## Crystals that contain cobalt: calculated mean nearest-neighbour distance, formation energy and density

For 10 crystals that contain cobalt, the mean nearest-neighbour distance, formation energy and density listed here were calculated with r2SCAN+rVV10, using the unnamed code. Mean atomic masses are taken from the formula rather than from the calculations.

| crystal | mean nearest-neighbour distance (Å) | formation energy (eV/atom) | mean atomic mass (u) | density (g/cm³) |
|---|---|---|---|---|
| Co6MoSi6 (P6/mmm) | 2.34 | −0.377 | 47.5 | 7.014 |
| Co3Mo3Si2GeSn (Pm) | 2.33 | −0.022 | 71.2 | 8.201 |
| ZrCoGe2 (P4/nmm) | 2.54 | −0.540 | 73.9 | 7.738 |
| Co2SiGe (P2_1) | 2.32 | −0.267 | 54.6 | 8.124 |
| Fe7Co (Fm-3m) | 2.56 | 0.091 | 56.2 | 7.907 |
| TiCoF6 (P4/mmm) | 1.87 | −3.087 | 27.6 | 3.174 |
| Y2Ga8Co (P4/mmm) | 2.72 | −0.508 | 72.2 | 6.848 |
| CoRe3 (P6_3/mmc) | 2.65 | −0.012 | 154.4 | 19.122 |
| LiCoIrSi (F-43m) | 2.42 | −0.528 | 71.5 | 10.830 |
| Co4W (I4/m) | 2.44 | 0.111 | 83.9 | 12.170 |

A higher mean atomic mass is, for the most part, accompanied by a larger mean nearest-neighbour distance. Against this tendency, LiCoIrSi has a higher mean atomic mass than Fe7Co (71.5 u against 56.2 u) but a smaller mean nearest-neighbour distance (2.42 Å against 2.56 Å).